### Crystals of two elements: band gap and effective electron mass

This table lists the band gap and effective electron mass of 15 crystals of two elements. We calculate all values with GLLB-SC in GPAW 26.7.0. The calculations start from structures already relaxed with PBE.

| crystal | structure | band gap (eV) | electron mass (mₑ) |
|---|---|---|---|
| AlAs | zinc blende | 2.59 | 0.326 |
| ZnF2 | Pbcn | 6.76 | 0.497 |
| SnC | P6_3mc | 1.07 | 0.073 |
| MgTe | zinc blende | 4.38 | 0.207 |
| MgF2 | rutile | 12.46 | 0.604 |
| GeO2 | P3_121 | 5.99 | 0.474 |
| SiGe | zinc blende | 1.03 | 0.273 |
| LiI | NiAs type | 7.01 | 0.310 |
| SiO2 | P6_222 | 9.60 | 0.559 |
| SnO2 | P3_121 | 4.27 | 0.440 |
| ZnF2 | rutile | 6.63 | 0.502 |
| GeO2 | P3_221 | 5.99 | 0.475 |
| SiO2 | C2 | 10.17 | 0.641 |
| Al2O3 | C2/m | 7.81 | 0.422 |
| NaS | P-62m | 2.17 | 0.422 |

Crystals with a larger band gap mostly have a larger effective electron mass as well. LiI breaks the pattern relative to SnO2. Its band gap is larger (7.01 eV against 4.27 eV), while its effective electron mass is smaller (0.310 mₑ against 0.440 mₑ).